Values of mean nearest-neighbour distance, formation energy and band gap calculated for crystals of space group I-42m

The table lists the mean nearest-neighbour distance, formation energy and band gap of 8 crystals of space group I-42m, calculated with LDA in SIESTA 5.4.2.

```
crystal       mean nearest-neighbour distance (Å)  formation energy (eV/atom)  band gap (eV)
Cu3SbTe4                                   2.5709                       0.141          0.000
CdAu2SiTe4                                 2.6165                       0.108          0.000
Cu3SbSe4                                   2.4081                      -0.036          0.000
In2Ag7Au5Sn2                               2.8994                      -0.082          0.000
AlAgHg2Te4                                 2.6833                      -0.194          0.244
Cu3SbS4                                    2.2763                      -0.301          0.000
Li2AgPSe4                                  2.3426                      -0.520          1.195
LiMg2GaS4                                  2.3368                      -1.345          3.181
```

Crystals with a higher formation energy tend to have a smaller band gap. The trend does not hold for AlAgHg2Te4 relative to Cu3SbS4. The formation energy is higher for AlAgHg2Te4 (-0.194 eV/atom) than for Cu3SbS4 (-0.301 eV/atom), while the band gap is larger for AlAgHg2Te4 (0.244 eV) than for Cu3SbS4 (0.000 eV).